For 8 crystals that contain zinc, I calculated the mean nearest-neighbour distance, density and band gap with r2SCAN in VASP. The results are in the table below.

```
crystal,structure,mean nearest-neighbour distance (Å),density (g/cm³),band gap (eV)
HfZn2SiO6,P2_1/c,1.8670,7.426,4.0
Mg3ZnSn2O8,R-3m,2.0043,5.277,1.9
Na2Zn2O3,P2_1/c,2.0493,4.193,1.6
CaZn2N2,P2/m,2.0515,4.893,0.0
ZnWN2,P6_3/mmc,2.1402,11.634,0.5
LaZnO2,P4/mmm,2.1755,7.069,0.0
Mg2ZnTl,F-43m,3.0198,6.234,0.0
La3ZnTl2,P-3m1,3.3402,8.179,0.0
```

Crystals with a larger mean nearest-neighbour distance tend, on the whole, to have a smaller band gap. An exception can be seen in ZnWN2, whose mean nearest-neighbour distance (2.1402 Å) is larger than that of CaZn2N2 (2.0515 Å), while its band gap (0.5 eV) is larger than that of CaZn2N2 (0.0 eV). Of the crystals in the table, 4 contain oxygen. Their mean band gap is 1.9 eV, while that of the others is 0.1 eV.